Using SCAN in VASP, we obtain the ionisation energy, electron affinity and minimum direct gap of 9 films that contain germanium. The table below lists the results. The calculations start from crystal structures relaxed with PBEsol.

```
crystal        crystal structure                     film  ionisation energy (eV)  electron affinity (eV)  minimum direct gap (eV)
SiGe(010)                   Imm2         19.4 Å, H-capped                     4.5                   3.946                      0.7
GeTe(11-20)                  R3m                    8.3 Å                     4.7                   4.133                      0.7
Si5Ge(100)                  Imm2          7.8 Å, H-capped                     4.9                   3.472                      1.4
Ge3TeSeS(010)                 Cm                    7.9 Å                     5.0                   4.119                      0.9
MgGeN2(11-20)               P3m1                    8.0 Å                     5.1                   4.096                      1.0
MgGeAs2(010)              Pna2_1                    8.4 Å                     5.4                   4.185                      1.5
CdGeSnO4(010)                  –  10 Å, Ge at the surface                     6.3                   4.478                      2.5
RbGeCl3(100)              P2_1/m                    5.5 Å                     6.6                   2.327                      4.3
ZrGeO4(100)                 Cmmm                   13.1 Å                     8.2                   6.595                      1.6
```

The table shows a general tendency for the minimum direct gap to increase along with the ionisation energy, although not in every case. Ge3TeSeS(010) and Si5Ge(100) go against this tendency: Ge3TeSeS(010) has the higher ionisation energy (5.0 eV against 4.9 eV), yet its minimum direct gap is smaller (0.9 eV against 1.4 eV).